Calculated formation energies for crystals that contain palladium

The table lists the formation energies of 7 crystals that contain palladium, calculated with PBE in SIESTA 5.4.2. Unlike the other columns, the mean atomic mass is taken from the formula.

| crystal | structure | formation energy (eV/atom) | mean atomic mass (u) |
|---|---|---|---|
| V2Pd2Si3Ge | Pm | -0.33 | 58.95 |
| Zr2Zn5Pd5 | Cm | -0.43 | 86.79 |
| PdPtSi2 | Pmn2_1 | -0.58 | 89.42 |
| NbPd3 | I4/mmm | -0.43 | 103.04 |
| FeCoNi2PdPt3 | Pmm2 | -0.11 | 115.48 |
| CuPdSnBi | Pmm2 | -0.10 | 124.41 |
| Pd3Pt | Cu3Au type | -0.02 | 128.59 |

Pd3Pt tops the table in formation energy with -0.02 eV/atom, while PdPtSi2 is at the bottom with -0.58 eV/atom. Where the formation energy is higher, the mean atomic mass is usually higher too. Not all crystals follow this. V2Pd2Si3Ge has a higher formation energy than PdPtSi2 (-0.33 eV/atom against -0.58 eV/atom) but a lower mean atomic mass (58.95 u against 89.42 u).